For 6 crystals of space group Cm that contain tellurium we calculated the minimum direct gap, formation energy and density with PBEsol in the unnamed code. The values are set out in the following table. Calculations of this kind do not show whether all of these crystals can be made, and some exist only on paper.

```
crystal,minimum direct gap (eV),formation energy (eV/atom),density (g/cm³)
MgZn2Te2Se,0.9,-0.61,4.92
Ge4Sn2Te3Se3,0.2,-0.21,6.17
Pb2Bi2Te5,0.2,-0.22,7.79
Ge3SnTe2Se2,0.4,-0.21,6.19
Sc2Pb2Te5,1.0,-0.76,6.69
ScGe2SbTe5,0.6,-0.37,6.03
```

For the 3 entries that contain germanium, the mean minimum direct gap is 0.4 eV. The remaining entries have a mean of 0.7 eV. There is a general tendency for the formation energy to be lower where the minimum direct gap is larger. This does not hold for every pair. Ge3SnTe2Se2 has the larger minimum direct gap (0.4 eV against 0.2 eV for Pb2Bi2Te5), yet its formation energy is higher: -0.21 eV/atom against -0.22 eV/atom.